## Mean nearest-neighbour distance and formation energy of crystals of space group R-3m that contain carbon

For 10 crystals of space group R-3m that contain carbon, the mean nearest-neighbour distance and formation energy were calculated with PET-OMat-S, using UPET 0.3.1. The results are gathered in the table below. Unlike the other columns, the mean atomic mass does not come from the calculations but from the formula of each crystal.

| crystal | mean atomic mass (u) | mean nearest-neighbour distance (Å) | formation energy (eV/atom) |
|---|---|---|---|
| ZnCN2 | 26.4 | 1.48 | -0.08 |
| TiWC2 | 63.9 | 2.18 | -0.45 |
| CaP2C | 28.5 | 1.98 | -0.07 |
| Ti2Fe4SnC | 56.2 | 2.16 | 0.15 |
| Ti2Fe4GeC | 50.5 | 2.27 | 0.03 |
| Ti7CN6 | 30.8 | 2.13 | -1.66 |
| HfTa4C5 | 96.2 | 2.24 | -0.73 |
| Hf4C3N | 95.5 | 2.29 | -1.26 |
| Ti2Fe4PbC | 67.3 | 2.15 | 0.31 |
| HfTi6C7 | 39.3 | 2.19 | -0.86 |

There is a tendency in the table for the mean atomic mass to be higher where the mean nearest-neighbour distance is larger. An exception is Ti2Fe4GeC. Its mean nearest-neighbour distance (2.27 Å) is larger than that of Ti2Fe4PbC (2.15 Å), while its mean atomic mass (50.5 u) is lower than that of Ti2Fe4PbC (67.3 u). Of all the crystals listed, Hf4C3N has the largest mean nearest-neighbour distance, at 2.29 Å. The smallest mean nearest-neighbour distance belongs to ZnCN2, at 1.48 Å. The series Ti2Fe4GeC 2.27 Å, Ti2Fe4SnC 2.16 Å, Ti2Fe4PbC 2.15 Å differs in a single element, taken further down the same group each time. Along it the mean nearest-neighbour distance drops at every step. The mean nearest-neighbour distance is almost the same for Ti2Fe4GeC and Hf4C3N, at 2.27 Å and 2.29 Å. Their mean atomic masses, 50.5 u and 95.5 u, differ clearly.